# Calculated band gaps for crystals of space group Cc

We calculated the band gaps of 9 crystals of space group Cc with LDA, using VASP. The results are summarized in the table. Before these calculations, all structures were relaxed with PBE. Mean atomic masses are derived from the formulas and are not outputs of the calculations.

```json
[
  {"crystal": "Si2CSO", "band gap (eV)": 2.6, "mean atomic mass (u)": 23.25},
  {"crystal": "SiGeCSO", "band gap (eV)": 2.2, "mean atomic mass (u)": 32.16},
  {"crystal": "SiGeO4", "band gap (eV)": 3.9, "mean atomic mass (u)": 27.45},
  {"crystal": "ZrTiN2O", "band gap (eV)": 1.6, "mean atomic mass (u)": 36.62},
  {"crystal": "Ga2Se3", "band gap (eV)": 0.8, "mean atomic mass (u)": 75.27},
  {"crystal": "Ge2CSO", "band gap (eV)": 1.4, "mean atomic mass (u)": 41.07},
  {"crystal": "Ge2SnN4", "band gap (eV)": 0.6, "mean atomic mass (u)": 45.71},
  {"crystal": "SiO2", "band gap (eV)": 5.3, "mean atomic mass (u)": 20.03},
  {"crystal": "Ge2SiN4", "band gap (eV)": 2.3, "mean atomic mass (u)": 32.77}
]
```

Crystals with a higher mean atomic mass tend to have a smaller band gap. One exception is SiGeO4. Its mean atomic mass of 27.45 u is higher than the 23.25 u of Si2CSO, but its band gap, 3.9 eV, is larger than that of Si2CSO, 2.6 eV. The mean band gap is 3.3 eV among the 5 crystals that contain silicon and 1.1 eV among those that do not. Of all entries, Ge2SnN4 shows the smallest band gap, 0.6 eV, while SiO2 shows the largest, 5.3 eV.